# Crystals of space group Imm2 that contain silicon: shear modulus, bulk modulus and minimum optical phonon frequency

The data set contains 13 crystals of space group Imm2 that contain silicon. For each, the shear modulus, bulk modulus and minimum optical phonon frequency were calculated with MACE-MPA-0, using MACE.

\begin{tabular}{lrrr}
\hline
crystal & shear modulus (GPa) & bulk modulus (GPa) & min. optical phonon at Γ (cm⁻¹) \\
\hline
Ti3VSi4Ge4 & 55.14 & 108.15 & 94 \\
Ba2Si3 & 16.43 & 36.97 & 59 \\
Si2GeSnC2 & 48.72 & 85.72 & 78 \\
Si9C & 43.58 & 75.64 & 109 \\
HfTiNb2Si8 & 94.94 & 167.37 & 103 \\
CoNiMoSi6 & 70.37 & 165.33 & 130 \\
TiSi2GeO8 & 152.49 & 239.24 & 171 \\
Zr2Si3O10 & 14.90 & 47.32 & 30 \\
SiGe5Sn4 & 19.99 & 53.15 & 33 \\
Si4SnPbC4 & 47.08 & 135.32 & 51 \\
Si4Ge3Sn3 & 22.62 & 63.70 & 34 \\
Si9Sn5 & 20.57 & 70.42 & 17 \\
Zr3Si3N8 & 60.44 & 139.15 & 78 \\
\hline
\end{tabular}

As a tendency, the minimum optical phonon frequency is higher for crystals whose shear modulus is higher. One case that departs from this is Zr3Si3N8, whose shear modulus of 60.44 GPa exceeds the 43.58 GPa of Si9C, while its minimum optical phonon frequency of 78 cm⁻¹ is lower than the 109 cm⁻¹ of Si9C. A second departure from the tendency appears in the comparison of Si4Ge3Sn3 with Ba2Si3. Here Si4Ge3Sn3 has the higher shear modulus (22.62 GPa versus 16.43 GPa), whereas its minimum optical phonon frequency, 34 cm⁻¹, is lower than the 59 cm⁻¹ computed for Ba2Si3. Of the crystals listed, TiSi2GeO8 has the highest minimum optical phonon frequency (171 cm⁻¹) and Si9Sn5 the lowest (17 cm⁻¹). Of the crystals listed, 3 contain titanium. Their mean minimum optical phonon frequency is 123 cm⁻¹, against 62 cm⁻¹ for the remainder.